# Calculated band gap, Young's modulus and Debye temperature of crystals that contain chlorine

The table gives band gap, Young's modulus and Debye temperature for 8 crystals that contain chlorine, calculated with RPBE in SIESTA. Unlike the other columns, mean atomic mass follows from the formula alone.

| crystal | structure | band gap (eV) | mean atomic mass (u) | Young's modulus (GPa) | elastic Debye temperature (K) |
|---|---|---|---|---|---|
| TiNbCl6 | Fm-3m | 0.00 | 44.18 | 65.8 | 343.74 |
| HfNbCl6 | Fm-3m | 0.00 | 60.51 | 65.5 | 294.67 |
| CsCdCl3 | cubic perovskite | 1.77 | 70.33 | 34.3 | 198.55 |
| Cs2NaLaCl6 | Fm-3m | 4.55 | 64.04 | 22.4 | 172.25 |
| Cs2LiLaCl6 | Fm-3m | 4.38 | 62.44 | 21.6 | 168.72 |
| PdPtCl8 | Imm2 | 0.00 | 58.51 | 21.9 | 166.09 |
| Cs2LaAgCl6 | Fm-3m | 3.56 | 72.53 | 16.7 | 137.08 |
| CsRbPtCl6 | F-43m | 1.91 | 69.57 | 15.4 | 134.64 |

At the top of the range in Young's modulus stands TiNbCl6, with 65.8 GPa. At the bottom stands CsRbPtCl6, with 15.4 GPa. Crystals with a higher Young's modulus mostly have a higher Debye temperature as well.

One exception: PdPtCl8 has a higher Young's modulus than Cs2LiLaCl6, 21.9 GPa against 21.6 GPa, but a lower Debye temperature, 166.09 K against 168.72 K. Mean Young's modulus: 22.1 GPa for the 5 crystals that contain caesium, 51.1 GPa for the rest.

The band gaps here come from RPBE, which usually gives smaller values than measurement.